## Work function, surface energy and density of states near the Fermi level of films with (110) faces

The table below lists work function, surface energy and density of states near the Fermi level for 13 films with (110) faces, calculated with PBEsol in VASP 6.6.1.

```
crystal        crystal structure    film  work function (eV)  surface energy (J/m²)  DOS within 0.2 eV of the Fermi level (states/eV per atom)
MnCoB4(110)                 Pmm2   4.7 Å               5.188                   2.72                                                      0.559
CoSi2(110)              fluorite   7.5 Å               5.034                   1.99                                                      0.643
AlNiCu(110)                 I4mm  10.3 Å               4.873                   1.66                                                      0.505
NbAlRu2(110)              P4/mmm   8.7 Å               4.641                   2.51                                                      0.551
LiMg2Pt(110)             Heusler   9.0 Å               3.921                   1.09                                                      0.425
TiVGe4(110)                 F222   6.4 Å               4.426                   1.45                                                      0.606
FeNiB(110)                  Fmmm   7.1 Å               4.639                   2.76                                                      0.828
Nb3Co2Mo(110)               Fmm2   4.2 Å               4.177                   2.84                                                      1.183
ZrAlCu2(110)             Heusler   4.4 Å               4.311                   1.89                                                      0.779
SrCaN(110)                  P2/m   6.3 Å               2.373                   0.58                                                      0.422
NbWGe4(110)                 C2/m   9.3 Å               4.836                   1.85                                                      0.544
Mg2ZnPd(110)              P4/mmm   4.5 Å               3.810                   1.04                                                      0.482
NiCu(110)                   C2/m   7.1 Å               4.518                   2.44                                                      1.207
```

Nb3Co2Mo(110) has the highest surface energy here, at 2.84 J/m², and SrCaN(110) the lowest, at 0.58 J/m². Broadly, a higher density of states near the Fermi level comes with a higher surface energy in this table, although the pattern is not strict. Compare ZrAlCu2(110) and MnCoB4(110): density of states near the Fermi level 0.779 states/eV per atom and 0.559 states/eV per atom, surface energy 1.89 J/m² and 2.72 J/m². Here the crystal with the higher density of states near the Fermi level has the lower surface energy, against the trend. The 3 crystals that contain cobalt have a mean surface energy of 2.52 J/m², the others one of 1.73 J/m².